Results for crystals that contain bismuth: volume per atom and minimum direct gap

The values below are volume per atom and minimum direct gap of 9 crystals that contain bismuth, computed with PBE as implemented in CP2K 2026.2. Values of mean atomic mass follow from each formula and are not outputs of the calculations.

| crystal | mean atomic mass (u) | volume per atom (Å³) | minimum direct gap (eV) |
|---|---|---|---|
| La2Al3BiO9 (Cmmm) | 47.4 | 11.101 | 3.227 |
| Y2ScBiO6 (R3) | 52.8 | 14.638 | 3.135 |
| KTi2BiO6 (Amm2) | 44.0 | 12.830 | 2.940 |
| Ti3Bi4O12 (C2/m) | 61.7 | 13.424 | 2.449 |
| YPb2BiO6 (Fm-3m) | 80.8 | 16.017 | 1.841 |
| Bi2Se3 (Pnma) | 131.0 | 30.740 | 0.895 |
| Ca2TaBiO6 (P2_1/c) | 56.6 | 14.433 | 0.686 |
| Cu3BiS3 (R-3) | 70.8 | 19.156 | 0.608 |
| AlBiO4 (P6_3mc) | 50.0 | 26.558 | 0.489 |

Of all entries, Bi2Se3 has the largest volume per atom, 30.740 Å³, and La2Al3BiO9 the smallest, 11.101 Å³. In this table, the minimum direct gap tends to fall as the volume per atom rises. Compare Y2ScBiO6 and Ti3Bi4O12: the volume per atom is 14.638 Å³ for Y2ScBiO6 and 13.424 Å³ for Ti3Bi4O12, yet the minimum direct gap of Y2ScBiO6, 3.135 eV, is larger than that of Ti3Bi4O12, 2.449 eV.